Values of volume per atom, minimum optical phonon frequency, density and maximum zone-centre phonon frequency without LO shift in a set of crystals that contain sulfur

We calculated the volume per atom, minimum optical phonon frequency, density and maximum zone-centre phonon frequency without LO shift of 12 crystals that contain sulfur with PET-OMat-S, using UPET 0.3.1, and list them in the following table.

```
crystal       structure  volume per atom (Å³)  min. optical phonon at Γ (cm⁻¹)  density (g/cm³)  max. phonon at Γ, no LO shift (cm⁻¹)
CoHS2              Cmcm                  14.0                          -821.79            3.677                               1119.24
SnSeSN2           I-4m2                  15.9                           -60.95            5.379                                602.49
Be2CdHgS4          P3m1                  20.1                            27.45            4.743                                606.40
ZnAlAsS             R3m                  22.0                            69.43            3.770                                393.98
TiSnSe2S2            Cm                  24.1                            33.47            4.461                                350.91
ZrPdTe2S2          P2/m                  24.2                           -69.25            5.904                                293.04
CdCu2SnSe3S          Cm                  24.4                            46.92            5.341                                288.48
Mg6TeS5            P3m1                  24.7                            32.99            2.428                                383.91
Zn6Te2Se3S         P3m1                  25.0                            27.78            5.077                                297.46
Ge4SnTe2S3         I4mm                  25.7                          -131.47            4.919                                281.15
In2Sb2Te4SeS       Imm2                  29.5                           -60.86            6.171                                175.97
BaLa3As3S         P-6m2                  35.2                            46.83            4.778                                226.75
```

In most cases, the higher the maximum zone-centre phonon frequency without LO shift, the smaller the volume per atom. The trend does not hold for Mg6TeS5 and ZrPdTe2S2, among others: Mg6TeS5 has the higher maximum zone-centre phonon frequency without LO shift of the two (383.91 cm⁻¹ against 293.04 cm⁻¹) but a larger volume per atom (24.7 Å³ against 24.2 Å³). The volume per atom is largest for BaLa3As3S, at 35.2 Å³, and smallest for CoHS2, at 14.0 Å³.

Negative entries in the phonon table denote imaginary frequencies. Such modes indicate that the structure is not stable in this form.